# Films with (0001) faces: calculated electron affinity and ionisation energy

For 9 films with (0001) faces, the electron affinity and ionisation energy were calculated with HSE06, using VASP. The results are given in the following table. These calculations were performed on structures relaxed in advance with PBE.

```
crystal	crystal structure	film	electron affinity (eV)	ionisation energy (eV)
SiSn(0001)	P-6m2	21.1 Å, H-capped	3.972	4.677
Ge(0001)	P6_3/mmc	10.0 Å, H-capped	3.972	4.729
Ge4Cl(0001)	–	13 Å, H-capped, Cl at the surface	5.556	6.290
Si3N4(0001)	P6_3/m	4.4 Å	4.169	6.625
Ge3N4(0001)	P6_3/m	6.2 Å	4.845	7.009
Ge4F(0001)	–	13 Å, H-capped, F at the surface	6.707	7.411
Al2O3(0001)	R-3c	6.6 Å	1.664	8.197
GeO2(0001)	–	10 Å, O at the surface	4.482	9.598
SiO2(0001)	P3_221	7.3 Å	4.536	9.681
```

The ionisation energy ranged from 4.677 eV for SiSn(0001) to 9.681 eV for SiO2(0001). The electron affinity did not follow the ionisation energy in any recognizable way among these crystals.